# Computed maximum atomic spin moment and maximum gap near the Fermi level for a set of point defects in crystals that contain oxygen

For each of 13 point defects in crystals that contain oxygen, the workflow calculated the maximum atomic spin moment and maximum gap near the Fermi level with mBEEF, using VASP. The results are collected in the following table. The geometries entering the workflow had already been relaxed using r2SCAN, not the method of the property calculations.

```
crystal    crystal structure                                   defect  max. spin moment of an atom (μB)  max. gap near the Fermi level (eV)
TiNiO3                   R-3               Nb-doped, cell of 40 atoms                               1.6                               2.011
SnO2                P4_2/mnm               Zn-doped, cell of 24 atoms                               0.3                               1.671
In2Ge2O7               Fd-3m               Ga-doped, cell of 44 atoms                               0.1                               1.949
ZnO                rock salt             Zn vacancy, cell of 31 atoms                               0.1                               1.668
BaO2                  I4/mmm  far pair of B dopants, cell of 24 atoms                               0.1                               2.146
SrSnO3                  Imma                                  2.78% P                               0.4                               0.973
LaY2Sc3O9                 Cm               Ca-doped, cell of 30 atoms                               0.6                               3.639
BiFeO3                   R3c               Cr-doped, cell of 40 atoms                               4.0                               1.713
ZnSiO3                   R-3               Au-doped, cell of 40 atoms                               0.5                               2.308
LuScB2O6                 R-3             Lu vacancy, cell of 39 atoms                               0.3                               4.531
ZrO2                  P2_1/c               Cd-doped, cell of 24 atoms                               0.5                               3.737
Cu2GeO4             I4_1/amd                S-doped, cell of 28 atoms                               0.7                               0.638
BiVO4                 I4_1/a                W-doped, cell of 24 atoms                               0.5                               2.040
```

Sorting the table by maximum atomic spin moment does not bring the maximum gap near the Fermi level into any recognisable order.